Crystals that contain antimony, maximum atomic spin moment, mean nearest-neighbour distance and degree of spin polarisation near the Fermi level

Values for maximum atomic spin moment, mean nearest-neighbour distance and degree of spin polarisation near the Fermi level of 6 crystals that contain antimony come from PBE calculations run in the unnamed plane-wave code.

| crystal | structure | max. spin moment of an atom (μB) | mean nearest-neighbour distance (Å) | degree of spin polarisation (%) |
|---|---|---|---|---|
| CrSb | NiAs type | 2.798 | 2.74 | 30.7 |
| FeAgSnSb | Pmn2_1 | 2.244 | 2.71 | 38.9 |
| Ta3Mn3Sb2 | Pmm2 | 2.375 | 2.60 | 30.5 |
| CrAlCuSb | P2_1 | 1.833 | 2.57 | 12.9 |
| FeSb2 | Pnnm | 1.095 | 2.58 | 66.0 |
| PrNi2Sb2 | I4/mmm | 2.226 | 2.69 | 75.7 |

The mean nearest-neighbour distance and the maximum atomic spin moment tend to move together: larger mean nearest-neighbour distance, larger maximum atomic spin moment. FeAgSnSb breaks the pattern relative to Ta3Mn3Sb2, with a larger mean nearest-neighbour distance (2.71 Å vs 2.60 Å) but a smaller maximum atomic spin moment (2.244 μB vs 2.375 μB). CrSb tops the table in mean nearest-neighbour distance with 2.74 Å, while CrAlCuSb sits at the bottom with 2.57 Å.